Calculated ionisation energy, surface energy and minimum direct gap: films that contain indium

The following 9 films that contain indium are listed with their ionisation energy, surface energy and minimum direct gap, as calculated in VASP with PBEsol.

\begin{tabular}{lrrrrr}
\hline
crystal & crystal structure & film & ionisation energy (eV) & surface energy (J/m²) & minimum direct gap (eV) \\
\hline
InTlS2(11-20) & R-3m & 3.8 Å & 5.82 & 0.229 & 1.7 \\
NaInTeSe(100) & C2/m & 8.0 Å & 5.79 & 0.152 & 1.8 \\
Ga5InP6(010) & Cm & 11.7 Å & 5.33 & 0.840 & 1.6 \\
In2PN(110) & Pmc2\_1 & 13.3 Å & 5.22 & 0.671 & 0.6 \\
Al2InBP4(11-20) & P3m1 & 3.8 Å & 5.20 & 0.443 & 1.3 \\
InP(110) & zinc blende & 22.8 Å & 5.16 & 0.684 & 0.9 \\
In4SbAsP2(010) & Cm & 10.7 Å & 4.89 & 0.516 & 0.8 \\
InI(010) & Cmcm & 6.2 Å & 4.66 & 0.141 & 2.0 \\
AlIn2SbP2(010) & Imm2 & 8.5 Å & 4.66 & 0.640 & 0.7 \\
\hline
\end{tabular}

As a tendency, surface energy is lower in crystals whose minimum direct gap is larger. Ga5InP6(010) and In4SbAsP2(010) depart from this. The minimum direct gap of Ga5InP6(010) is larger (1.6 eV against 0.8 eV), but its surface energy is higher (0.840 J/m² against 0.516 J/m²). The 6 crystals that contain phosphorus have a mean minimum direct gap of 1.0 eV, the others one of 1.8 eV. The minimum direct gap of InI(010), 2.0 eV, is the largest in the table. That of In2PN(110), 0.6 eV, is the smallest.